The transverse speed of sound, elastic constant C33 and volume per atom of 11 crystals of three elements were calculated with VASP 6.6.1 at the PBEsol level and are collected in the table.

```
crystal            transverse speed of sound (km/s)  C33 (GPa)  volume per atom (Å³)
HfMoN2 (P-3m1)                                 4.19      739.9                  10.7
HfNbN2 (P4/mmm)                                3.79      674.8                  10.9
MgTiO3 (R-3)                                   4.79      270.7                  10.2
Hf2GaC (R-3m)                                  2.91      253.4                  15.8
HfTiSi (P6_3/mmc)                              3.14      246.4                  16.2
SrPbO2 (P4/mmm)                                2.49      189.1                  17.1
CaCuP (P-62m)                                  3.28      169.1                  16.8
Be5CdTe6 (P31m)                                2.48      122.6                  23.8
CaLiAs (P-6m2)                                 3.01      101.3                  21.0
AlTlSe2 (I4/mcm)                               1.62       97.3                  25.3
MgCd4Se5 (I-4m2)                               1.71       61.5                  27.8
```

Crystals with a larger volume per atom tend to have a lower elastic constant C33. The tendency does not hold for HfMoN2 against MgTiO3: the volume per atom is larger for HfMoN2 (10.7 Å³ against 10.2 Å³), whereas its elastic constant C33 is higher (739.9 GPa against 270.7 GPa).